Table of crystals of four elements with their effective hole mass and band gap

Calculations with PBE+D3, run in Quantum ESPRESSO, provide the effective hole mass and band gap of the 9 crystals of four elements in the table below. A relaxation with PBEsol precedes these calculations and supplies the structures. The calculations do not produce the mean atomic mass. It follows from the formula.

| crystal | structure | hole mass (mₑ) | band gap (eV) | mean atomic mass (u) |
|---|---|---|---|---|
| NaAgBrCl | R3m | 1.141 | 2.267 | 61.55 |
| Zn2SiGeN4 | Pc | 1.075 | 2.737 | 35.94 |
| SrLi2SnS4 | I-42m | 0.800 | 2.498 | 43.56 |
| Zn3Be2Se2S3 | R3m | 0.465 | 2.110 | 46.83 |
| Al2GaIn2N5 | R3m | 0.449 | 0.758 | 42.34 |
| Zn3Cd2Se2S3 | R3m | 0.355 | 0.850 | 67.51 |
| Cd6TeSe3S2 | P31m | 0.234 | 0.819 | 91.92 |
| AlGaAsP | Pmm2 | 0.218 | 1.252 | 50.65 |
| Al3In4As4P3 | R3m | 0.160 | 0.497 | 66.63 |

As a rule, the effective hole mass is larger where the band gap is larger. The tendency does not hold for AlGaAsP and Al2GaIn2N5. Although AlGaAsP has a larger band gap (1.252 eV against 0.758 eV), its effective hole mass is smaller than that of Al2GaIn2N5 (0.218 mₑ against 0.449 mₑ). If we average over the 3 crystals that contain aluminium, we obtain an effective hole mass of 0.276 mₑ. The remaining crystals give 0.678 mₑ. Of all entries, NaAgBrCl has the largest effective hole mass, at 1.141 mₑ, and Al3In4As4P3 the smallest effective hole mass, at 0.160 mₑ.